## Table of effective hole mass and refractive index for crystals that contain oxygen

Listed here are 9 crystals that contain oxygen with their effective hole mass and refractive index. These are calculated values, obtained with r2SCAN+D3(BJ) in the unnamed code, not measurements. The crystal structures were relaxed beforehand with r2SCAN, a different method from the one used for the values here.

```
crystal,structure,hole mass (mₑ),long-wavelength refractive index
Mg2GeSnO6,R3,1.87,1.869
La4C4S3O,Cm,2.51,2.308
Lu2SO2,Ima2,1.72,2.207
BaSr3O8,Immm,2.57,1.782
Al2GaInO6,Cm,1.10,1.899
MgSc2GeO6,P2_1/c,1.30,2.055
Th4SeS3O4,I4mm,0.43,2.626
Th4Se3SO4,I4mm,0.39,2.703
SiGe2SnO8,C2,3.16,1.661
```

The refractive index and the effective hole mass tend to run in opposite directions here. Where the refractive index is higher, the effective hole mass is mostly smaller. One exception is La4C4S3O. Its refractive index is higher than that of Al2GaInO6 (2.308 against 1.899), yet its effective hole mass is larger (2.51 mₑ against 1.10 mₑ). The effective hole mass ranges from 0.39 mₑ for Th4Se3SO4 to 3.16 mₑ for SiGe2SnO8.